For 9 crystals of space group R3, the bulk modulus and mean nearest-neighbour distance were calculated with SevenNet-l3i5+D3(BJ) in SevenNet and are given in the table.

| crystal | bulk modulus (GPa) | mean nearest-neighbour distance (Å) |
|---|---|---|
| Sc3SbO6 | 121.2 | 2.0945 |
| Na2NbBiO6 | 125.2 | 2.0711 |
| KLiNbSbO6 | 124.0 | 2.0604 |
| HfZn2PbO6 | 153.3 | 2.0349 |
| HfZn2SnO6 | 172.3 | 2.0137 |
| HfZn2GeO6 | 198.2 | 1.9494 |
| ScAl3O6 | 219.2 | 1.8892 |
| Mg4Ti2SiGeO12 | 181.0 | 1.8867 |
| HfZn2SiO6 | 217.8 | 1.8718 |

Bulk modulus ranges from 121.2 GPa for Sc3SbO6 to 219.2 GPa for ScAl3O6. On the whole, as bulk modulus rises, mean nearest-neighbour distance falls, with some departures.

Na2NbBiO6 goes against this: its bulk modulus is higher than that of KLiNbSbO6 (125.2 GPa against 124.0 GPa), yet its mean nearest-neighbour distance is larger (2.0711 Å against 2.0604 Å). The series HfZn2SiO6 217.8 GPa, HfZn2GeO6 198.2 GPa, HfZn2SnO6 172.3 GPa, HfZn2PbO6 153.3 GPa changes one element down a group, and each step gives a fall in bulk modulus.